We look at 9 films with (110) faces in this table. The columns hold the band gap and electron affinity. Every value was calculated with GPAW 26.7.0 using HSE06@PBE. A note on structures. These were relaxed with PBE before the calculations here.

| crystal | crystal structure | film | band gap (eV) | electron affinity (eV) |
|---|---|---|---|---|
| SiGe(110) | zinc blende | 7.9 Å, H-capped | 1.9 | 3.08 |
| CdTe(110) | – | 12 Å, Te at the surface | 1.9 | 3.83 |
| HfSiO4(110) | F-43m | 5.8 Å | 6.3 | 2.69 |
| GaAs(110) | zinc blende | 8.1 Å | 1.7 | 3.66 |
| NbNO(110) | I4_1md | 7.0 Å | 3.3 | 3.81 |
| SiO2(110) | C222_1 | 13.2 Å | 3.5 | 4.41 |
| GaN(110) | zinc blende | 4.8 Å | 2.3 | 4.17 |
| Pb2SeS(110) | P4/mmm | 9.2 Å | 1.3 | 3.52 |
| MgZnTe2(110) | Pmc2_1 | 7.8 Å | 2.9 | 3.19 |

Start with the extremes. SiO2(110) has the largest electron affinity in the table, at 4.41 eV. HfSiO4(110) has the smallest, at 2.69 eV. Look at the band gap and electron affinity columns side by side. No clear trend appears in this set.